Below are density and volume per atom of 8 crystals of space group Immm. We calculated them with the unnamed code at the PBEsol level. The mean atomic mass follows directly from each formula.

| crystal | mean atomic mass (u) | density (g/cm³) | volume per atom (Å³) |
|---|---|---|---|
| Sn | 119 | 7.4 | 26.5 |
| Ba2BiSb2 | 145 | 6.8 | 35.5 |
| GeSn3O8 | 46 | 6.7 | 11.5 |
| ZrS | 62 | 5.9 | 17.2 |
| Br | 80 | 4.3 | 30.8 |
| TiSi2 | 35 | 4.2 | 13.8 |
| Mg | 24 | 1.8 | 22.7 |
| LiC | 9 | 1.4 | 11.4 |

Of all entries, Ba2BiSb2 has the largest volume per atom, 35.5 Å³. LiC has the smallest one, 11.4 Å³. Crystals with a larger volume per atom mostly have a higher mean atomic mass as well. Compare Mg (volume per atom 22.7 Å³, mean atomic mass 24 u) with GeSn3O8 (volume per atom 11.5 Å³, mean atomic mass 46 u). Here the crystal with the larger volume per atom has the lower mean atomic mass.